For 12 point defects in crystals that contain hafnium, the change in volume per atom, maximum gap near the Fermi level and distance to the site's neighbours were calculated with PBEsol in VASP, and the results are collected in the following table.

```
crystal     crystal structure                                            defect  change in volume (%)  max. gap near the Fermi level (eV)  mean distance to neighbours (Å)
Sr2HfTiO6                I4/m                        Zr-doped, cell of 40 atoms                   0.3                                 2.7                            2.074
HfSiSn2O8                Cmmm                         N-doped, cell of 24 atoms                   0.2                                 1.1                            1.868
Zr2HfTiO8               P-42m                         Y-doped, cell of 24 atoms                   2.9                                 3.4                            2.323
HfTi3O8                    P2                        Nb-doped, cell of 24 atoms                   1.7                                 2.9                            2.009
HfGeO4                   Cmmm  12.5% F, −0.8% biaxial strain in the (010) plane                  -0.3                                 1.9                            2.129
HfTiO4                   C2/m                        Zr-doped, cell of 36 atoms                   0.3                                 2.7                            2.066
HfSiO4               I4_1/amd                         C-doped, cell of 36 atoms                   1.3                                 2.1                            1.774
Zr2HfSiO8                 I-4                        Ga-doped, cell of 48 atoms                   0.8                                 4.1                            1.853
HfSi3O8                    C2                         N-doped, cell of 24 atoms                   1.3                                 3.7                            1.706
Zr3HfO8                  Pmm2                        Sn-doped, cell of 24 atoms                   0.8                                 3.9                            2.011
HfO2                 P4_2/nmc                                            25% Sc                  -2.0                                 3.7                            2.195
Sr3HfTi2O9               Cmmm                        Bi-doped, cell of 30 atoms                   5.3                                 1.2                            2.172
```

The values of the change in volume per atom extend from -2.0 %, obtained for HfO2 with 25% Sc, up to 5.3 %, obtained for Bi-doped Sr3HfTi2O9. For these crystals, knowledge of the distance to the site's neighbours gives no clear indication of the change in volume per atom. Averaged over the 5 crystals that contain titanium, the change in volume per atom amounts to 2.1 %. For the rest of the table the corresponding mean is 0.3 %. For HfO2 with 25% Sc and Bi-doped Sr3HfTi2O9 the distance to the site's neighbours is practically the same, 2.195 Å against 2.172 Å. The change in volume per atom, however, is -2.0 % in the one case and 5.3 % in the other.